For 7 crystals of space group R-3m that contain nitrogen, we calculated the minimum direct gaps with LDA as implemented in VASP 6.6.1. Before these calculations, the structures were relaxed with PBEsol, which is a different method. The mean atomic mass follows from the formula alone and does not come from the calculations.

```
crystal  minimum direct gap (eV)  mean atomic mass (u)
Sc4GaN5                     1.21                 31.96
ZrRuN2                      0.69                 55.08
Sc4InN5                     1.28                 36.47
Y3AlN4                      1.04                 43.72
Li4NCl                      1.95                 12.87
Ga3AlN4                     1.50                 36.52
ScAlN2                      2.46                 24.99
```

There is a tendency for the minimum direct gap to be smaller where the mean atomic mass is higher. A departure from this pattern appears for Ga3AlN4 and Sc4GaN5. The mean atomic mass is higher for Ga3AlN4 (36.52 u) than for Sc4GaN5 (31.96 u), yet the minimum direct gap is larger for Ga3AlN4 (1.50 eV) than for Sc4GaN5 (1.21 eV). Across the table, the minimum direct gap spans from 0.69 eV for ZrRuN2 up to 2.46 eV for ScAlN2.